**Defect formation energy and outward shift of the neighbours for a set of titanium vacancies**

We computed the defect formation energy and outward shift of the neighbours of 16 titanium vacancies with r2SCAN in the unnamed code. The values are listed below.

| crystal | crystal structure | defect | defect formation energy (eV) | mean outward shift of neighbours (Å) |
|---|---|---|---|---|
| TiTaSi4 | Amm2 | Ti vacancy, cell of 29 atoms | 2.0 | −0.10 |
| TiPdSi2 | Pmc2_1 | Ti vacancy, cell of 31 atoms | 1.6 | −0.06 |
| TiB2 | P6/mmm | Ti vacancy, cell of 23 atoms | 2.2 | 0.00 |
| TiCoSb | half-Heusler | Ti vacancy, cell of 23 atoms | 3.7 | 0.00 |
| Ti3Ta3Cu2Ru4 | P-3m1 | Ti vacancy (8-fold site), cell of 35 atoms | 2.5 | 0.03 |
| Ti2N | P4_2/mnm | Ti vacancy, cell of 23 atoms | 1.7 | 0.03 |
| Ti | fcc | Ti vacancy, cell of 35 atoms | 2.3 | 0.04 |
| Ti6CN5 | C2/m | Ti vacancy (next to 6 N), cell of 23 atoms | 3.7 | 0.08 |
| Zr2HfTi3N6 | Cm | Ti vacancy (site 1 of 3), cell of 35 atoms | 2.6 | 0.09 |
| Hf2Ti4C3N3 | C2 | Ti vacancy (site 1 of 2), cell of 35 atoms | 5.3 | 0.11 |
| HfTi2CN2 | I4/mmm | Ti vacancy, cell of 29 atoms | 3.6 | 0.13 |
| Zr2HfTi2N5 | C2/m | Ti vacancy, cell of 29 atoms | 2.2 | 0.13 |
| Ti3NbO8 | Cmmm | Ti vacancy (site 2 of 2), cell of 23 atoms | 10.1 | 0.14 |
| BaSr2Ti3O9 | P-3m1 | Ti vacancy (site 1 of 2), cell of 29 atoms | 15.8 | 0.17 |
| LiTi2O4 | spinel | Ti vacancy, cell of 27 atoms | 3.3 | 0.18 |
| Ti3PbO8 | Cmmm | Ti vacancy (site 1 of 2), cell of 23 atoms | 16.0 | 0.23 |

In most cases, a larger outward shift of the neighbours goes together with a higher defect formation energy. A comparison of the Ti vacancy in Zr2HfTi2N5 with the Ti vacancy in TiCoSb runs against this tendency: the Ti vacancy in Zr2HfTi2N5 has a larger outward shift of the neighbours (0.13 Å against 0.00 Å), and yet its defect formation energy, 2.2 eV, is lower than the 3.7 eV of the Ti vacancy in TiCoSb. Here, too, the tendency does not hold for the Ti vacancy in LiTi2O4 compared with the Ti vacancy in Hf2Ti4C3N3. With 0.18 Å, the Ti vacancy in LiTi2O4 has the larger outward shift of the neighbours of the two (against 0.11 Å for the Ti vacancy in Hf2Ti4C3N3), but its defect formation energy, 3.3 eV, is lower than that of the Ti vacancy in Hf2Ti4C3N3, 5.3 eV.